### Debye temperature, bulk modulus and Young's modulus of crystals that contain indium

This page collects Debye temperature, bulk modulus and Young's modulus for 10 crystals that contain indium. All values come from PET-OMAD-S calculations in UPET.

```
crystal	elastic Debye temperature (K)	bulk modulus (GPa)	Young's modulus (GPa)
ScInN2 (R3m)	399	136	121.9
ScInCu2 (Heusler)	328	101	120.6
TaInSe2S2 (P2_1/c)	291	76	102.1
InPd (CsCl type)	238	126	97.9
YInN2 (P3m1)	321	118	94.3
Ga3In2As2P3 (R3m)	305	66	86.1
GaInAs2 (P-4m2)	261	58	75.0
AlInBSb3 (Imm2)	237	58	63.9
Ga6InSb7 (R3m)	224	46	62.0
GaInSb2 (F-43m)	209	43	57.3
```

Of all crystals in the table, ScInN2 has the highest Young's modulus (121.9 GPa) and GaInSb2 the lowest (57.3 GPa). Crystals with a higher Young's modulus mostly have a higher bulk modulus as well. One departure is seen for ScInCu2, whose Young's modulus of 120.6 GPa is higher than the 97.9 GPa of InPd, while its bulk modulus of 101 GPa is lower than the 126 GPa of InPd. Averaging the Young's modulus gives 61.1 GPa over the 3 crystals that contain antimony and 99.7 GPa over the others.